Crystals of three elements: calculated minimum optical phonon frequency and maximum zone-centre phonon frequency without LO shift

Calculations were carried out with UPET at the PET-MAD-S 1.6 level for 12 crystals of three elements. The minimum optical phonon frequency and maximum zone-centre phonon frequency without LO shift obtained are listed below. The column for the mean atomic mass is given by the formula and does not depend on the calculations.

| crystal | mean atomic mass (u) | min. optical phonon at Γ (cm⁻¹) | max. phonon at Γ, no LO shift (cm⁻¹) |
|---|---|---|---|
| PbBi2Te4 (I-4m2) | 162.2 | −67.6 | 114.7 |
| SiGe2C (P-4m2) | 46.3 | 144.6 | 585.7 |
| GeSn3C2 (Cmc2_1) | 75.5 | 59.4 | 597.0 |
| LaAsSe3 (P2_1/m) | 90.1 | 22.5 | 259.9 |
| Ti3MoC4 (I4/mmm) | 35.9 | 178.5 | 614.4 |
| Li2MgGa (P6_3/mmc) | 27.0 | 57.5 | 374.0 |
| Ta2VC3 (Immm) | 74.8 | 95.3 | 644.3 |
| Lu2ScAl9 (P-3m1) | 53.1 | 85.0 | 302.0 |
| Ta3VS10 (Pm) | 65.3 | −118.6 | 461.5 |
| TaVSe5 (Pm) | 89.5 | 56.0 | 358.3 |
| VWC2 (P-6m2) | 64.7 | 221.3 | 723.0 |
| Ag5Bi3Sb4 (Pmm2) | 137.8 | −39.4 | 140.7 |

The extremes of the minimum optical phonon frequency are given by VWC2 with 221.3 cm⁻¹ at the upper end and by Ta3VS10 with −118.6 cm⁻¹ at the lower end. Where the minimum optical phonon frequency is higher, the maximum zone-centre phonon frequency without LO shift is mostly higher too. A departure from this tendency is seen for LaAsSe3 and Ta3VS10. Although the minimum optical phonon frequency of LaAsSe3 (22.5 cm⁻¹) is higher than that of Ta3VS10 (−118.6 cm⁻¹), its maximum zone-centre phonon frequency without LO shift is lower, at 259.9 cm⁻¹ against 461.5 cm⁻¹. Imaginary phonon frequencies are represented in the table by negative numbers. When at least one is found, the structure cannot be regarded as stable in this form.